# Calculated work function and mean nearest-neighbour distance of films that contain lithium

Calculations with PBE in CP2K gave the work function and mean nearest-neighbour distance shown below for 12 films that contain lithium.

```
crystal	crystal structure	film	work function (eV)	mean nearest-neighbour distance (Å)
LiBC5(010)	Amm2	3.8 Å	5.7	1.4587
LiNi2AgP2(100)	–	8 Å, Ag at the surface	5.0	2.3169
LiPd(110)	CsCl type	8.3 Å	3.9	2.5742
LiZn(111)	Fd-3m	7.0 Å	2.9	2.5918
Li2Au5(110)	C2/m	8.0 Å	4.5	2.7080
LiHf3Ge2(101)	–	8 Å, Li at the surface	3.8	2.7142
LiAg2(0001)	P-3m1	13.6 Å	4.0	2.7536
LiZr4CuPt2(110)	–	9 Å, Li at the surface	3.9	2.8560
Li5Mg2(110)	–	11 Å, Mg at the surface	3.6	2.8769
Li5Cd2(110)	–	11 Å, Cd at the surface	3.7	2.9122
Li3Sc2(11-20)	–	8 Å, Sc at the surface	3.1	2.9974
Li3Y2(11-20)	–	8 Å, Y at the surface	3.1	3.0572
```

The extremes of mean nearest-neighbour distance are 3.0572 Å for Li3Y2(11-20) and 1.4587 Å for LiBC5(010). As a rule, the mean nearest-neighbour distance is smaller for the crystals whose work function is larger. The tendency does not hold for LiZr4CuPt2(110) and LiZn(111). Although LiZr4CuPt2(110) has the larger work function, 3.9 eV against 2.9 eV, its mean nearest-neighbour distance of 2.8560 Å is larger than the 2.5918 Å of LiZn(111). The comparison of Li2Au5(110) with LiPd(110) gives another exception. The values of work function are 4.5 eV for Li2Au5(110) and 3.9 eV for LiPd(110), and those of mean nearest-neighbour distance are 2.7080 Å and 2.5742 Å. The work function of Li2Au5(110) is thus larger, while its mean nearest-neighbour distance is larger.